# Crystals of space group R3m: minimum direct gaps

For 9 crystals of space group R3m, minimum direct gaps were computed at the B3LYP level using the unnamed code and are summarized in the table. All structures had been relaxed with PBE prior to these calculations. Mean atomic masses are derived from the formulae and do not result from the calculations.

| crystal | mean atomic mass (u) | minimum direct gap (eV) |
|---|---|---|
| Si6GeC7 | 23.23 | 4.762 |
| HfSi6C7 | 30.79 | 2.457 |
| Al5AsP4 | 33.37 | 3.575 |
| MgBe3Te2S2 | 46.33 | 3.090 |
| ZnBe3Te2S2 | 51.47 | 2.973 |
| Ga5AsP4 | 54.74 | 2.208 |
| Be3CdTe2S2 | 57.35 | 2.615 |
| Be3HgTe2S2 | 68.37 | 1.991 |
| In5AsP4 | 77.29 | 1.008 |

Among the listed crystals, minimum direct gap is largest for Si6GeC7 (4.762 eV) and smallest for In5AsP4 (1.008 eV). Crystals with a larger minimum direct gap tend to have a lower mean atomic mass.

Compared with HfSi6C7, MgBe3Te2S2 has a larger minimum direct gap (3.090 eV against 2.457 eV), while its mean atomic mass is higher (46.33 u against 30.79 u). Along the series Al5AsP4 3.575 eV, Ga5AsP4 2.208 eV, In5AsP4 1.008 eV, the minimum direct gap decreases at each step down the group.